## Gap between filled and empty levels, outward shift of the neighbours and maximum shift of a host atom of point defects in crystals that contain scandium

The table lists gap between filled and empty levels, outward shift of the neighbours and maximum shift of a host atom for 13 point defects in crystals that contain scandium, all calculated with PBEsol in VASP.

| crystal | crystal structure | defect | gap between filled and empty levels (eV) | mean outward shift of neighbours (Å) | max. shift of a host atom (Å) |
|---|---|---|---|---|---|
| YScN2 | P4/mmm | Sc-on-Y antisite, cell of 32 atoms | 0.016 | -0.06 | 0.059 |
| ScGaN2 | R-3m | Ga-on-Sc antisite, cell of 28 atoms | 1.668 | -0.05 | 0.061 |
| LuScNi2Sb2 | R3m | Sc-on-Lu antisite, cell of 24 atoms | 0.229 | -0.04 | 0.040 |
| ScBiTeO2 | Fmm2 | Bi-on-Te antisite, −2% biaxial strain in the (110) plane, cell of 25 atoms | 0.000 | -0.01 | 0.038 |
| ScInN2 | R-3m | N vacancy (next to 6 In), cell of 31 atoms | 0.000 | 0.01 | 0.019 |
| Sc2Ni2SnTe | R3m | Sn-on-Te antisite, cell of 24 atoms | 0.000 | 0.02 | 0.055 |
| YSc2AlN4 | R3m | N vacancy (next to 3 Sc and 3 Y), cell of 31 atoms | 0.000 | 0.05 | 0.064 |
| YSc4In2N7 | Cm | N vacancy (next to 2 In and 4 Sc), cell of 27 atoms | 0.000 | 0.05 | 0.120 |
| Y2ScInN4 | R3m | N vacancy (next to 6 Y), cell of 31 atoms | 0.000 | 0.06 | 0.063 |
| YSc2N3 | P2/m | Y-on-Sc antisite (site 1 of 3), cell of 24 atoms | 0.000 | 0.06 | 0.068 |
| Sc4AlN5 | I4/m | N vacancy (next to 1 Al and 5 Sc), cell of 29 atoms | 0.000 | 0.07 | 0.096 |
| Sc3AlN4 | Pmmm | Al vacancy, +0.75% biaxial strain in the (100) plane, cell of 31 atoms | 0.000 | 0.18 | 0.258 |
| ScGa3O6 | Cm | Ga vacancy (site 2 of 3), cell of 29 atoms | 0.000 | 0.20 | 0.331 |

Of all entries, the Ga vacancy in ScGa3O6 shows the largest outward shift of the neighbours (0.20 Å) and the Sc-on-Y antisite in YScN2 the smallest (-0.06 Å). On the whole, crystals with a larger maximum shift of a host atom also have a larger outward shift of the neighbours, though not without exception. Compare the Sc-on-Y antisite in YScN2 with the N vacancy in ScInN2: the Sc-on-Y antisite in YScN2 has the larger maximum shift of a host atom (0.059 Å against 0.019 Å) but the smaller outward shift of the neighbours (-0.06 Å against 0.01 Å). A further case: maximum shift of a host atom is 0.061 Å for the Ga-on-Sc antisite in ScGaN2 and 0.038 Å for the Bi-on-Te antisite in ScBiTeO2, so the Ga-on-Sc antisite in ScGaN2 has the larger maximum shift of a host atom. Even so, the outward shift of the neighbours of the Ga-on-Sc antisite in ScGaN2 (-0.05 Å) is smaller than that of the Bi-on-Te antisite in ScBiTeO2 (-0.01 Å). Averaged over the 3 crystals that contain aluminium, the outward shift of the neighbours is 0.10 Å. The remaining crystals average 0.02 Å.